**Computed elastic constant C44 and bulk modulus of crystals of the NiAs type**

This table collects calculated elastic constant C44 and bulk modulus for 13 crystals of the NiAs type. The calculations used PBEsol and were carried out in the unnamed plane-wave code.

```
crystal	C44 (GPa)	bulk modulus (GPa)
TaN	231	364
NbN	212	342
ZrC	178	234
AlRu	123	207
PdSi	84	166
RhPb	82	129
PtPb	41	114
TiAl	80	111
AuBi	28	91
SrO	38	90
AuPb	26	74
InSn	15	46
AlI	16	12
```

The elastic constant C44 ranges from 15 GPa for InSn to 231 GPa for TaN. As a rule, the bulk modulus rises as the elastic constant C44 rises, although individual crystals deviate. TiAl is an exception to this: its elastic constant C44 is higher than that of PtPb (80 GPa against 41 GPa), yet its bulk modulus is lower (111 GPa against 114 GPa).